# Crystals that contain sulfur compared by mean nearest-neighbour distance and band gap

The table below lists the mean nearest-neighbour distance and band gap of 6 crystals that contain sulfur, as calculated with RPBE in ABINIT.

\begin{tabular}{lrrr}
\hline
crystal & structure & mean nearest-neighbour distance (Å) & band gap (eV) \\
\hline
NiS & NiAs type & 2.4040 & 0.00 \\
Ni2SeS & P-6m2 & 2.4571 & 0.00 \\
LuAgSO & I-4m2 & 2.4963 & 0.00 \\
Mg2SeS & P3m1 & 2.5240 & 2.84 \\
Zn3CdTe2S2 & P-4m2 & 2.5594 & 0.79 \\
CdS & zinc blende & 2.6014 & 1.11 \\
\hline
\end{tabular}

- No crystal in the table exceeds CdS in mean nearest-neighbour distance, which reaches 2.6014 Å there, and none falls below NiS, at 2.4040 Å.
- As a rule, though not always, the crystals whose band gap is larger are also those whose mean nearest-neighbour distance is larger.
- An exception is Mg2SeS: its band gap is larger than that of Zn3CdTe2S2 (2.84 eV against 0.79 eV), yet its mean nearest-neighbour distance is smaller (2.5240 Å against 2.5594 Å).